**The electron affinity, minimum direct gap and ionisation energy of films with (010) faces, as calculated**

For 8 films with (010) faces, I calculated the electron affinity, minimum direct gap and ionisation energy with HSE06@PBE in GPAW 26.7.0, and the results are in the table below. All structures had been relaxed beforehand with PBEsol.

| crystal | crystal structure | film | electron affinity (eV) | minimum direct gap (eV) | ionisation energy (eV) |
|---|---|---|---|---|---|
| Ga2SiGeO7(010) | Cm | 8.2 Å | 4.428 | 4.8 | 9.072 |
| Al3Ga2AsP4(010) | Cm | 3.9 Å | 3.473 | 2.9 | 6.233 |
| B4PN3(010) | Cm | 4.1 Å | 4.056 | 2.9 | 6.810 |
| AlInAsP(010) | Cc | 8.2 Å | 3.753 | 2.3 | 5.713 |
| Al2GaAsP2(010) | – | 12 Å, As at the surface | 3.942 | 2.3 | 5.715 |
| Al2GaInN4(010) | Cm | 4.8 Å | 3.938 | 2.2 | 6.122 |
| CsInTe3(010) | P2_1/c | 13.3 Å | 2.796 | 1.8 | 4.626 |
| Al2GaP3(010) | Imm2 | 5.8 Å | 4.792 | 1.4 | 5.979 |

The highest ionisation energy belongs to Ga2SiGeO7(010) (9.072 eV), while CsInTe3(010) has the lowest (4.626 eV). Where the minimum direct gap is larger, the ionisation energy tends to be higher too. Against this, AlInAsP(010) has a larger minimum direct gap than Al2GaP3(010) (2.3 eV against 1.4 eV), while its ionisation energy is lower: 5.713 eV against 5.979 eV. Taking the 3 crystals that contain indium, the mean ionisation energy is 5.487 eV, against 6.762 eV for the rest.